Table of volume per atom and band gap: crystals that contain fluorine

Calculated with optB88-vdW in SIESTA 5.4.2, the volume per atom and band gap of 10 crystals that contain fluorine are collected in the table below. Whether every one of these crystals can be made is not settled by such calculations. Some are known only on paper.

```
crystal            structure  volume per atom (Å³)  band gap (eV)
TiBr2F2                 Cmmm                 24.36          0.401
CaCdBiF               P4/nmm                 22.64          0.287
KNaF2                 P4/mmm                 16.44          5.579
AgSbF4                  R-3m                 15.55          2.537
K2SnF6                   P-3                 14.98          4.697
ScAgF4                  R-3m                 13.42          2.519
BaLiF3      cubic perovskite                 12.95          6.772
NaF                rock salt                 12.68          6.245
MgZnFe2F10                C2                 12.58          1.062
MgZnCo2F10                C2                 12.32          0.202
```

Across the table, the volume per atom says little about the band gap.